We calculate the density of states near the Fermi level and maximum atomic spin moment of 15 crystals that contain strontium with r2SCAN, using the unnamed plane-wave code, and collect the results below. The crystal structures come from an earlier relaxation with PBE. The mean atomic mass does not come from the calculations. It follows directly from the formula.

```json
[
  {"crystal": "SrMgVO4 (I4mm)", "DOS within 0.2 eV of the Fermi level (states/eV per atom)": 0.3, "mean atomic mass (u)": 32.41, "max. spin moment of an atom (μB)": 0.77},
  {"crystal": "SrCaVO4 (I4mm)", "DOS within 0.2 eV of the Fermi level (states/eV per atom)": 0.3, "mean atomic mass (u)": 34.66, "max. spin moment of an atom (μB)": 0.79},
  {"crystal": "SrZrTi2O6 (R32)", "DOS within 0.2 eV of the Fermi level (states/eV per atom)": 0.3, "mean atomic mass (u)": 37.06, "max. spin moment of an atom (μB)": 0.58},
  {"crystal": "SrVZnO4 (I4mm)", "DOS within 0.2 eV of the Fermi level (states/eV per atom)": 0.5, "mean atomic mass (u)": 38.28, "max. spin moment of an atom (μB)": 0.72},
  {"crystal": "Sr2TiRuO6 (P4/mmm)", "DOS within 0.2 eV of the Fermi level (states/eV per atom)": 0.1, "mean atomic mass (u)": 42.02, "max. spin moment of an atom (μB)": 1.11},
  {"crystal": "SrVCdO4 (I4mm)", "DOS within 0.2 eV of the Fermi level (states/eV per atom)": 0.3, "mean atomic mass (u)": 45.00, "max. spin moment of an atom (μB)": 0.80},
  {"crystal": "SrHfTi2O6 (R32)", "DOS within 0.2 eV of the Fermi level (states/eV per atom)": 0.3, "mean atomic mass (u)": 45.78, "max. spin moment of an atom (μB)": 0.58},
  {"crystal": "SrRuO3 (Imma)", "DOS within 0.2 eV of the Fermi level (states/eV per atom)": 0.3, "mean atomic mass (u)": 47.34, "max. spin moment of an atom (μB)": 1.14},
  {"crystal": "SrRuO3 (I4/mcm)", "DOS within 0.2 eV of the Fermi level (states/eV per atom)": 0.3, "mean atomic mass (u)": 47.34, "max. spin moment of an atom (μB)": 1.14},
  {"crystal": "Sr2MgReO6 (Fm-3m)", "DOS within 0.2 eV of the Fermi level (states/eV per atom)": 0.3, "mean atomic mass (u)": 48.17, "max. spin moment of an atom (μB)": 0.48},
  {"crystal": "Sr2RuSnO6 (P4/mmm)", "DOS within 0.2 eV of the Fermi level (states/eV per atom)": 0.2, "mean atomic mass (u)": 49.10, "max. spin moment of an atom (μB)": 1.16},
  {"crystal": "BaSrRu2O6 (I-42m)", "DOS within 0.2 eV of the Fermi level (states/eV per atom)": 0.3, "mean atomic mass (u)": 52.31, "max. spin moment of an atom (μB)": 1.15},
  {"crystal": "Sr2HfRuO6 (C2/m)", "DOS within 0.2 eV of the Fermi level (states/eV per atom)": 0.3, "mean atomic mass (u)": 55.08, "max. spin moment of an atom (μB)": 1.14},
  {"crystal": "SrRu2PbO6 (P4mm)", "DOS within 0.2 eV of the Fermi level (states/eV per atom)": 0.3, "mean atomic mass (u)": 59.30, "max. spin moment of an atom (μB)": 1.17},
  {"crystal": "SrEu3O4 (Pm-3m)", "DOS within 0.2 eV of the Fermi level (states/eV per atom)": 0.4, "mean atomic mass (u)": 75.94, "max. spin moment of an atom (μB)": 6.67}
]
```

At 6.67 μB, the maximum atomic spin moment of SrEu3O4 is the largest in the set. Sr2MgReO6 has the smallest, 0.48 μB. A higher mean atomic mass usually goes with a larger maximum atomic spin moment in this set. Sr2MgReO6 and SrCaVO4 go the other way. Sr2MgReO6 has the higher mean atomic mass, 48.17 u against 34.66 u, and still its maximum atomic spin moment is smaller, 0.48 μB against 0.79 μB. SrHfTi2O6 also breaks the pattern. It has the higher mean atomic mass (45.78 u against 32.41 u for SrMgVO4), yet its maximum atomic spin moment is smaller (0.58 μB against 0.77 μB).